Calculated ionisation energy, band gap and electron affinity: films that contain arsenic

Each row is one of 16 films that contain arsenic, with its ionisation energy, band gap and electron affinity as calculated with PBE in CP2K. Before any of these calculations, the crystal structures had been relaxed with LDA, which is another method.

| crystal | crystal structure | film | ionisation energy (eV) | band gap (eV) | electron affinity (eV) |
|---|---|---|---|---|---|
| Hg2AsI(11-20) | R3m | 4.4 Å | 5.56 | 2.2 | 3.4 |
| Al2Ga3As2P3(11-20) | R3m | 3.9 Å | 5.71 | 1.9 | 3.8 |
| Al2AsP(11-20) | P3m1 | 7.8 Å | 5.77 | 1.8 | 4.0 |
| Ga3AsP2(11-20) | P3m1 | 3.9 Å | 5.49 | 1.7 | 3.8 |
| Ga3SbAsP(11-20) | P3m1 | 4.0 Å | 5.08 | 1.5 | 3.6 |
| ZnGeAs2(110) | I-42d | 4.0 Å | 5.36 | 1.0 | 4.3 |
| InAgAsI(11-20) | R3m | 6.5 Å | 5.25 | 1.0 | 4.3 |
| Al5SbAs3P(11-20) | R3m | 8.1 Å | 5.23 | 0.9 | 4.3 |
| GaInSbAs(11-20) | R3m | 8.5 Å | 4.71 | 0.8 | 3.9 |
| Ga2In2As3P(11-20) | R3m | 10.2 Å | 4.92 | 0.8 | 4.1 |
| Ga5AsP2N2(11-20) | R3m | 5.4 Å | 5.15 | 0.7 | 4.4 |
| In2SbAs(110) | – | 9 Å, As at the surface | 4.69 | 0.7 | 4.0 |
| GaInAsN(11-20) | R3m | 5.6 Å | 4.94 | 0.3 | 4.6 |
| Ga2InAs3(100) | Imm2 | 6.1 Å | 4.93 | 0.2 | 4.7 |
| Ga2AsP(11-20) | R3m | 5.8 Å | 5.19 | 0.2 | 5.0 |
| PdAs2(001) | Pa-3 | 6.0 Å | 4.68 | 0.2 | 4.5 |

The 3 crystals that contain aluminium have a mean band gap of 1.5 eV, and the rest a mean of 0.9 eV. As a rough rule in this table, a larger electron affinity goes along with a smaller band gap, with some exceptions. Take ZnGeAs2(110) and In2SbAs(110), though. The electron affinity of ZnGeAs2(110) is larger, 4.3 eV to 4.0 eV, but its band gap, at 1.0 eV, is larger than the 0.7 eV of In2SbAs(110).